Set: 9 point defects in crystals that contain chromium. Quantities: maximum atomic spin moment and defect formation energy. Source: r2SCAN calculations in VASP.

```
crystal     crystal structure                                             defect  max. spin moment of an atom (μB)  defect formation energy (eV)
MgCr2O4                spinel                Mg-on-Cr antisite, cell of 28 atoms                             2.877                        -0.343
CrGaO3                    R3c                Ga-on-Cr antisite, cell of 40 atoms                             2.901                         0.786
LiCr3O8                  Pnnm                   O interstitial, cell of 49 atoms                             2.729                         1.618
Ti3CrN4                P4/mmm  Cr-on-Ti antisite (site 2 of 2), cell of 32 atoms                             2.693                         2.412
NaCrS2                   R-3m                       Na vacancy, cell of 27 atoms                             3.056                         2.909
Cr4AlCuSe8              F-43m                       Cr vacancy, cell of 27 atoms                             3.141                         3.559
MgMnCr4Se8              F-43m                       Cr vacancy, cell of 27 atoms                             4.261                         4.135
Cr2CdS4                spinel                       Cr vacancy, cell of 27 atoms                             3.070                         5.537
CrO2                 P4_2/mnm                       Cr vacancy, cell of 23 atoms                             2.150                         9.185
```

Plotted against the maximum atomic spin moment, the defect formation energy shows no clear pattern. Top of the range in maximum atomic spin moment: the Cr vacancy in MgMnCr4Se8, 4.261 μB. Bottom: the Cr vacancy in CrO2, 2.150 μB. The defects are neutral. Their energies are for atoms exchanged with the pure elements.